## Point defects in crystals that contain oxygen: maximum atomic spin moment and defect formation energy

This page collects maximum atomic spin moment and defect formation energy for 10 point defects in crystals that contain oxygen. All values come from r2SCAN calculations in GPAW.

| crystal | crystal structure | defect | max. spin moment of an atom (μB) | defect formation energy (eV) |
|---|---|---|---|---|
| YAlO3 | Imma | Y vacancy, cell of 39 atoms | 0.441 | 13.633 |
| ScAl2InO6 | R3 | Al vacancy (site 1 of 2), cell of 39 atoms | 0.370 | 12.899 |
| CaSeO4 | I4_1/a | Ca vacancy, cell of 23 atoms | 0.227 | 12.070 |
| Ba2SrWO6 | R-3 | W-on-Ba antisite, cell of 30 atoms | 1.386 | 6.827 |
| LuYTa2O8 | C2 | Ta interstitial, cell of 25 atoms | 0.313 | 5.109 |
| Al2O3 | R-3c | H interstitial, cell of 41 atoms | 0.261 | 3.702 |
| InCuO2 | R-3m | Cu-on-In antisite, cell of 28 atoms | 0.799 | 3.203 |
| SiO2 | C2 | H interstitial, cell of 25 atoms | 0.262 | 2.267 |
| B2O3 | P3_121 | F interstitial, cell of 46 atoms | 0.379 | 0.961 |
| Na14Mn2O9 | P-3 | Na vacancy (site 1 of 3), cell of 24 atoms | 4.261 | 0.652 |

The maximum atomic spin moment does not follow the defect formation energy in any clear way here. A mean defect formation energy of 10.078 eV holds for the 3 crystals that contain aluminium, against 4.441 eV for the remaining ones.

We treat the defects as neutral and compute their energies for atom exchange with the pure elements.